Boron interstitials in crystals that contain copper: calculated defect formation energy, maximum shift of a host atom and density of states near the Fermi level

The defect formation energy, maximum shift of a host atom and density of states near the Fermi level shown below for 7 boron interstitials in crystals that contain copper were calculated with PBEsol, with every run done in VASP 6.6.1.

```
crystal    crystal structure                            defect  defect formation energy (eV)  max. shift of a host atom (Å)  DOS within 0.4 eV of the Fermi level (states/eV per atom)
ZrCu5                  F-43m  B interstitial, cell of 25 atoms                         1.273                          0.504                                                      0.398
MgCuSn          half-Heusler  B interstitial, cell of 25 atoms                         2.837                          0.438                                                      0.306
LaYCu2Sb4               P4mm  B interstitial, cell of 33 atoms                         2.453                          0.304                                                      0.262
Al6Cu                   C2/m  B interstitial, cell of 36 atoms                         1.115                          0.212                                                      0.374
Al4CuRu               P4/mmm  B interstitial, cell of 25 atoms                         0.178                          0.190                                                      0.351
Ti2AlCu               P4/mmm  B interstitial, cell of 33 atoms                         0.284                          0.166                                                      0.964
Al5CuMo2              P4/mmm  B interstitial, cell of 33 atoms                         0.764                          0.148                                                      0.211
```

At the two ends of the defect formation energy range stand the B interstitial in MgCuSn, at the top with 2.837 eV, and the B interstitial in Al4CuRu, at the bottom with 0.178 eV. In this set, a larger maximum shift of a host atom generally comes with a higher defect formation energy, although the relation is not strict.

The trend has exceptions. The B interstitial in Al4CuRu has a larger maximum shift of a host atom than the B interstitial in Al5CuMo2 (0.190 Å against 0.148 Å), yet its defect formation energy, 0.178 eV, is lower than that of the B interstitial in Al5CuMo2, 0.764 eV. Among the crystals that contain aluminium, 4 in number, the mean defect formation energy is 0.585 eV, against 2.188 eV among the others. The defects are neutral, and their energies are for atoms exchanged with the pure elements.